Here the maximum atomic spin moment and substitution energy of 14 point defects in crystals that contain carbon are shown. Each value was calculated in GPAW, with PBEsol as the method.

```
crystal,crystal structure,defect,max. spin moment of an atom (μB),substitution energy (eV)
ZrNbC2,R-3m,"Mn-doped, cell of 28 atoms",2.233,2.9
TiTaC2,R-3m,"Mn-doped, cell of 28 atoms",1.924,3.2
Ca3VAs2C,P-6m2,"Sb-doped, cell of 28 atoms",1.488,-1.2
Si5Ge4C,R3m,"V-doped, cell of 30 atoms",1.198,2.6
VSi3C4,P3m1,"B-doped, cell of 32 atoms",0.536,1.2
CoCuBC,Amm2,"Al-doped, cell of 32 atoms",0.425,0.0
Ti2Si3C5,Cm,"B-doped, cell of 30 atoms",0.261,1.7
Pb2CBr2O3,P4/mbm,"Se-doped, cell of 32 atoms",0.261,2.4
BC2N,Pmm2,"S-doped, cell of 32 atoms",0.230,10.0
HfSiC2,P3m1,"La-doped, cell of 48 atoms",0.200,2.7
CuCSN,P6_3mc,"Se-doped, cell of 32 atoms",0.186,3.1
GeC3O8,C2,"Sb-doped, cell of 24 atoms",0.172,-0.3
C,diamond,"F-doped, cell of 32 atoms",0.107,6.9
TiSiC2,P3m1,"N-doped, cell of 48 atoms",0.087,-1.5
```

If the maximum atomic spin moment and the substitution energy of the crystals are compared, no clear pattern is found.

All defects considered here are neutral. Their energies refer to atoms exchanged with the pure elements.